Crystals that contain copper and their calculated volume per atom, maximum zone-centre phonon frequency without LO shift and density

Calculations with PBEsol in VASP 6.6.1 have given us the volume per atom, maximum zone-centre phonon frequency without LO shift and density of 12 crystals that contain copper, which are set out in the table below.

| crystal | volume per atom (Å³) | max. phonon at Γ, no LO shift (cm⁻¹) | density (g/cm³) |
|---|---|---|---|
| NaCuH2Se2 (C2) | 20.76 | 2103.2 | 3.3 |
| Cs2InCuCl6 (P-3m1) | 27.58 | 266.2 | 4.0 |
| ScAlCu2O4 (P2/m) | 11.26 | 718.9 | 4.9 |
| ScCu2Si2 (I4/mmm) | 14.29 | 521.0 | 5.3 |
| AlInCu2O4 (P-3m1) | 11.76 | 753.3 | 5.9 |
| TlCuSeS (Pmm2) | 23.46 | 254.7 | 6.7 |
| Ti3Cu2Mo (P-3m1) | 14.39 | 249.5 | 7.1 |
| Cu2PbO2 (I4_1/amd) | 14.70 | 602.2 | 8.3 |
| Cu3Rh (Cmmm) | 12.04 | 278.2 | 10.1 |
| InCuAuSn (P3m1) | 20.00 | 207.3 | 10.3 |
| Cu3Bi2 (P-3m1) | 19.68 | 182.0 | 10.3 |
| InCuAu2 (P3m1) | 16.99 | 208.2 | 14.0 |

There is a general tendency for the maximum zone-centre phonon frequency without LO shift to be lower where the density is higher, even if not every crystal follows it. Against this trend, AlInCu2O4 combines a higher density than Cs2InCuCl6 (5.9 g/cm³ versus 4.0 g/cm³) with a maximum zone-centre phonon frequency without LO shift that is higher (753.3 cm⁻¹ versus 266.2 cm⁻¹). Among these crystals, InCuAu2 has the highest density, at 14.0 g/cm³, while NaCuH2Se2 has the lowest, at 3.3 g/cm³.